Calculations with LDA in SIESTA 5.4.2 were carried out for 9 crystals of four elements. The table gives the resulting band gaps. The geometries were taken from an earlier relaxation carried out with HSE06+D3. Mean atomic masses are included for reference. They follow from the formula and are not outputs of the calculations. The band gaps obtained with LDA tend to be smaller than those found by measurement.

```
crystal,structure,mean atomic mass (u),band gap (eV)
GeH9C3Cl,P2_1/m,10.9,5.28
SnH9C3Cl,P2_1/m,14.2,4.68
H4SeCN2,P-42_1m,15.4,3.21
H5C5N3O,P-1,8.8,2.08
H5C5SN3,P-1,9.9,1.79
HC4NCl,P-1,14.1,1.63
HC4BrN,P-1,20.4,1.54
HC4IN,P-1,27.1,1.33
H4C9N2O,C2/m,9.8,1.28
```

For the crystals listed, the mean atomic mass gives no reliable indication of the band gap. Averaged over the 3 crystals that contain chlorine, the band gap is 3.86 eV. For the others, the average is 1.87 eV. At the two ends of the range in band gap are H4C9N2O, with 1.28 eV, and GeH9C3Cl, with 5.28 eV.